## A table of minimum direct gap and mean nearest-neighbour distance for films with (11-20) faces

Here we have 6 films with (11-20) faces, and for each one the table lists the minimum direct gap and mean nearest-neighbour distance, all calculated with r2SCAN in the unnamed code.

| crystal | crystal structure | film | minimum direct gap (eV) | mean nearest-neighbour distance (Å) |
|---|---|---|---|---|
| AlInSbAs(11-20) | P3m1 | 8.6 Å | 1.50 | 2.5371 |
| In4AsP3(11-20) | R3m | 4.2 Å | 2.13 | 2.5040 |
| Ga4InP5(11-20) | R3m | 5.9 Å | 0.91 | 2.3544 |
| Zn3HgS4(11-20) | P3m1 | 9.6 Å | 2.05 | 2.3144 |
| Ga2In2AsN3(11-20) | R3m | 5.3 Å | 0.68 | 2.0053 |
| Mg2ZnCdO4(11-20) | P3m1 | 5.0 Å | 2.14 | 1.9343 |

Sorting these crystals by minimum direct gap tells us nothing clear about their mean nearest-neighbour distance. Nothing in the table has a mean nearest-neighbour distance above that of AlInSbAs(11-20), 2.5371 Å, or below that of Mg2ZnCdO4(11-20), 1.9343 Å. Similar minimum direct gap doesn't mean similar mean nearest-neighbour distance, as In4AsP3(11-20) (2.13 eV) and Mg2ZnCdO4(11-20) (2.14 eV) show with a mean nearest-neighbour distance of 2.5040 Å and 1.9343 Å respectively.